The table lists the mean nearest-neighbour distance, net spin moment per atom and surface energy of 10 films with (110) faces, calculated with PBEsol in the unnamed plane-wave code.

| crystal | crystal structure | film | mean nearest-neighbour distance (Å) | net moment per atom (μB) | surface energy (J/m²) |
|---|---|---|---|---|---|
| EuB6(110) | Pm-3m | 5.8 Å | 1.845 | 0.97 | 3.10 |
| FeNi(110) | P4/mmm | 3.5 Å | 2.392 | 1.79 | 2.73 |
| NiPd(110) | P4/mmm | 11.3 Å | 2.547 | 0.57 | 2.09 |
| Ti3Sn(110) | Fm-3m | 6.9 Å | 2.759 | 0.43 | 1.74 |
| TiAlAg2(110) | P4/mmm | 4.2 Å | 2.660 | 0.28 | 1.36 |
| ZrTi3CrN5(110) | I4mm | 6.4 Å | 2.038 | 0.26 | 1.33 |
| TaCrO4(110) | I4_1md | 4.6 Å | 1.865 | 0.50 | 1.26 |
| GdS(110) | rock salt | 3.9 Å | 2.642 | 3.67 | 1.24 |
| EuO(110) | rock salt | 3.5 Å | 2.224 | 3.47 | 0.91 |
| Ba2FeBiO6(110) | Fm-3m | 8.7 Å | 2.085 | 0.37 | 0.84 |

Knowing the surface energy of a crystal in this table tells little about its net spin moment per atom. With a surface energy of 1.26 J/m² for TaCrO4(110) and 1.24 J/m² for GdS(110), the two are close, yet their net spin moments per atom differ: 0.50 μB against 3.67 μB. GdS(110) has the largest net spin moment per atom in the table, 3.67 μB, and ZrTi3CrN5(110) has the smallest net spin moment per atom, 0.26 μB. The 3 crystals that contain titanium have a mean net spin moment per atom of 0.32 μB, the others a mean of 1.62 μB.